The following table holds calculated density of states near the Fermi level and volume per atom for 15 crystals that contain aluminium. The calculations used rVV10 and were run in the unnamed code. Not all of the crystals considered here are known to be obtainable, since calculations of this kind cannot decide the question, and some exist only on paper.

```
crystal,DOS within 0.2 eV of the Fermi level (states/eV per atom),volume per atom (Å³)
AlPbTe3 (P-31m),0.75,33.01
Zr2AlRh4Bi (R-3m),0.45,17.80
AlNiCu2 (F-43m),0.42,12.21
AlCu (NiAs type),0.39,15.68
AlBAs2 (P-3m1),0.37,16.64
Al2InP3 (P3m1),0.37,20.13
AlInTe2Se (R3m),0.33,28.49
AlBP2 (P3m1),0.30,15.46
AlBSeC (P3m1),0.28,12.78
AlGaSbN (P3m1),0.28,19.73
AlGaSbN (R3m),0.25,19.66
AlBSbN (P3m1),0.18,16.04
AlBAsN (P3m1),0.15,14.02
AlBAs2 (C2/m),0.10,18.87
Al2Ge2Se5 (P-3m1),0.03,22.89
```

Knowing the volume per atom of a crystal here says little about its density of states near the Fermi level. The volume per atom ranges from 12.21 Å³ for AlNiCu2 to 33.01 Å³ for AlPbTe3.